Maximum gap near the Fermi level and maximum shift of a host atom of point defects in crystals that contain silicon

For 11 point defects in crystals that contain silicon, the maximum gap near the Fermi level and maximum shift of a host atom shown below come from calculations with PBE, run in VASP.

| crystal | crystal structure | defect | max. gap near the Fermi level (eV) | max. shift of a host atom (Å) |
|---|---|---|---|---|
| HfPtSi | half-Heusler | Si interstitial, cell of 25 atoms | 0.216 | 0.3 |
| Si2Ge3SnN8 | Pm | N-on-Ge antisite (site 2 of 3), cell of 28 atoms | 0.287 | 0.4 |
| Si2Ge | C2/m | Si-on-Ge antisite, cell of 36 atoms | 0.619 | 0.0 |
| SiC | P6_3mc | C vacancy (site 1 of 3), cell of 47 atoms | 0.827 | 0.1 |
| Si2GeN4 | I-42d | N interstitial, cell of 29 atoms | 1.141 | 0.9 |
| Si3N4 | P31c | N vacancy (site 1 of 4), cell of 27 atoms | 1.460 | 0.2 |
| Mg4SiSnO8 | F-43m | Mg vacancy, cell of 27 atoms | 2.463 | 0.2 |
| Mg4SiGeO8 | P3m1 | Mg vacancy (site 1 of 2), cell of 27 atoms | 3.638 | 0.2 |
| Lu2Si2O7 | C2/m | Si vacancy, cell of 32 atoms | 3.852 | 0.5 |
| HfSiO4 | F-43m | Si-on-Hf antisite, cell of 24 atoms | 4.376 | 0.3 |
| MgSiO3 | R32 | Mg vacancy, cell of 39 atoms | 4.468 | 0.3 |

Looking at maximum shift of a host atom alone, the N interstitial in Si2GeN4 leads with 0.9 Å, and the Si-on-Ge antisite in Si2Ge trails with 0.0 Å. Set side by side, the maximum shifts of a host atom and maximum gaps near the Fermi level in the table do not follow each other in any obvious way. On average, the maximum shift of a host atom comes to 0.5 Å for the 3 crystals that contain nitrogen, and to 0.2 Å for the rest.